Here are calculated volume per atom, Poisson's ratio and Young's modulus for 7 crystals that contain iodine. The calculations were done with r2SCAN+D3(BJ) in VASP 6.6.1.

```
crystal  structure  volume per atom (Å³)  Poisson's ratio  Young's modulus (GPa)
SnI4         P-43m                46.633           0.2239                      9
PI3           P6_3                40.342           0.2227                     13
MgI2     CdI2 type                34.242           0.2428                     26
Mg3I5Cl       P31m                32.765           0.2599                     25
AuI       P4_2/ncm                32.364           0.3073                     18
Mg3ICl5       P31m                24.750           0.2730                     27
Be2AsI        P3m1                21.782           0.2489                     54
```

Of all entries, SnI4 has the largest volume per atom, at 46.633 Å³, and Be2AsI has the smallest, at 21.782 Å³. Sorting by Young's modulus puts the crystals roughly, but not exactly, in order of falling volume per atom. MgI2 does not fit the trend. Compared with AuI, its Young's modulus is higher (26 GPa against 18 GPa), while its volume per atom is larger (34.242 Å³ against 32.364 Å³).